Comparing lattice parameter c, volume per atom and density across crystals of space group Pmn2_1 that contain nitrogen

We used SevenNet 0.13.0 with SevenNet-l3i5 to calculate the lattice parameter c, volume per atom and density of 10 crystals of space group Pmn2_1 that contain nitrogen. The table shows what came out. We did not need any calculation for the mean atomic mass, because it comes straight from the formula.

| crystal | mean atomic mass (u) | c (Å) | volume per atom (Å³) | density (g/cm³) |
|---|---|---|---|---|
| Zn3MoN4 | 44 | 5.364 | 12.53 | 5.767 |
| HfTiN | 80 | 5.008 | 13.92 | 9.555 |
| ZrHfN | 95 | 5.386 | 15.98 | 9.828 |
| InAlN2 | 42 | 5.346 | 13.13 | 5.370 |
| AlBN2 | 16 | 4.536 | 8.15 | 3.354 |
| In2AsN | 80 | 6.384 | 21.64 | 6.112 |
| Ga2AsN | 57 | 5.949 | 16.89 | 5.615 |
| Al3InN4 | 31 | 5.222 | 11.81 | 4.424 |
| Zn3WN4 | 55 | 5.383 | 12.63 | 7.163 |
| Ga3InN4 | 48 | 5.383 | 12.72 | 6.200 |

Most of the time, the crystals whose density is higher are also the ones whose mean atomic mass is higher. This does not hold for Zn3WN4 and In2AsN, though: the density of Zn3WN4 is higher (7.163 g/cm³ compared with 6.112 g/cm³), yet its mean atomic mass is lower than that of In2AsN (55 u compared with 80 u). Density is the mean atomic mass over the volume per atom. For In2AsN the atoms are heavier than for Zn3WN4, but they also take up more room (21.64 Å³ against 12.63 Å³), and this is why In2AsN ends up less dense. On average, the density is 4.383 g/cm³ for the 3 crystals that contain aluminium and 7.177 g/cm³ for the rest.